**Calculated band gap, elastic constant C33 and Poisson's ratio of crystals that contain arsenic**

For each of 10 crystals that contain arsenic, the table lists the band gap, elastic constant C33 and Poisson's ratio. These are computed values, obtained with PBE+D3(BJ) as implemented in CP2K 2026.2.

```
crystal   structure  band gap (eV)  C33 (GPa)  Poisson's ratio
AlBAs2        P-4m2           0.70     186.90            0.216
SrAgAs     P6_3/mmc           0.00      68.19            0.233
Al2AsP          R3m           1.44     158.43            0.263
CaAgAs     P6_3/mmc           0.00      67.83            0.267
InBAs2        P-4m2           0.00     149.83            0.269
AlIn2As3      I-4m2           0.25      84.01            0.284
CdSnAs2       I-42d           0.00      69.93            0.311
In3As2N       I-4m2           0.00      85.54            0.328
Cd2AsCl         R3m           0.00      32.66            0.391
Cd2AsCl        P3m1           0.00      30.52            0.402
```

As a rule, the elastic constant C33 is higher where the band gap is larger, though the rule is not strict. One exception is AlIn2As3. Its band gap is larger than that of InBAs2 (0.25 eV against 0.00 eV), and still its elastic constant C33, at 84.01 GPa, is lower than that of InBAs2, at 149.83 GPa.

The mean elastic constant C33 is 143.11 GPa for the 3 crystals that contain aluminium and 72.07 GPa for all others. The highest elastic constant C33 in the table belongs to AlBAs2, at 186.90 GPa. The lowest belongs to Cd2AsCl (P3m1), at 30.52 GPa. Keep in mind that PBE+D3(BJ) usually gives band gaps smaller than those found in measurements.